### Formation energy and maximum atomic spin moment across crystals of space group P-1

Here we have 8 crystals of space group P-1, and the table gives their formation energy and maximum atomic spin moment as we calculate them with PBE+U in VASP 6.6.1.

```
crystal       formation energy (eV/atom)  max. spin moment of an atom (μB)
LiNiI3O9                          -1.088                              1.80
CaCoP2O7                          -2.743                              2.76
ZnNi6O8                           -0.903                              1.73
CrFe2Si2O8                        -2.486                              4.32
Na2CrAgO3                         -1.520                              2.95
Sr2Mn2Ni5F18                      -2.877                              4.67
La2FeSiO6                         -3.232                              3.72
LaCoO3                            -2.620                              2.94
```

ZnNi6O8 has the highest formation energy in the table, -0.903 eV/atom, and La2FeSiO6 has the lowest, -3.232 eV/atom. Maximum atomic spin moment and formation energy tend to pull in opposite directions here: a larger maximum atomic spin moment usually comes with a lower formation energy. One exception shows up with CrFe2Si2O8 and CaCoP2O7: CrFe2Si2O8 has the larger maximum atomic spin moment (4.32 μB against 2.76 μB), and still its formation energy is higher, -2.486 eV/atom against -2.743 eV/atom. Compare Na2CrAgO3 and LaCoO3. Their maximum atomic spin moment is nearly equal (2.95 μB and 2.94 μB), while their formation energy is clearly apart (-1.520 eV/atom and -2.620 eV/atom). We get a mean formation energy of -1.623 eV/atom for the 3 crystals that contain nickel and -2.520 eV/atom for all the others.